# Films that contain yttrium: density of states near the Fermi level and work function

Using LDA in Quantum ESPRESSO 7.5, we calculated the density of states near the Fermi level and work function of 7 films that contain yttrium, and the results are listed below.

\begin{tabular}{lrrrr}
\hline
crystal & crystal structure & film & DOS within 0.2 eV of the Fermi level (states/eV per atom) & work function (eV) \\
\hline
YB4(100) & P4/mbm & 10.5 Å & 0.232 & 4.019 \\
YVAs4(100) & Pmn2\_1 & 7.1 Å & 0.563 & 4.409 \\
KYAl8(010) & C2/m & 4.3 Å & 0.595 & 3.977 \\
YTiO3(001) & Pnma & 7.8 Å & 0.607 & 3.275 \\
YAg2(100) & I4/mmm & 7.3 Å & 0.656 & 3.644 \\
LaY(11-20) & WC type & 8.9 Å & 1.755 & 3.090 \\
LaY2(0001) & – & 9 Å, Y at the surface & 2.287 & 3.443 \\
\hline
\end{tabular}

Of all entries, LaY2(0001) has the highest density of states near the Fermi level at 2.287 states/eV per atom, and YB4(100) has the lowest density of states near the Fermi level at 0.232 states/eV per atom. Crystals with a larger work function tend to have a lower density of states near the Fermi level, though there are exceptions. Counterexample: YVAs4(100), work function 4.409 eV, density of states near the Fermi level 0.563 states/eV per atom, against YB4(100), work function 4.019 eV, density of states near the Fermi level 0.232 states/eV per atom. The work function is larger for YVAs4(100), the density of states near the Fermi level higher.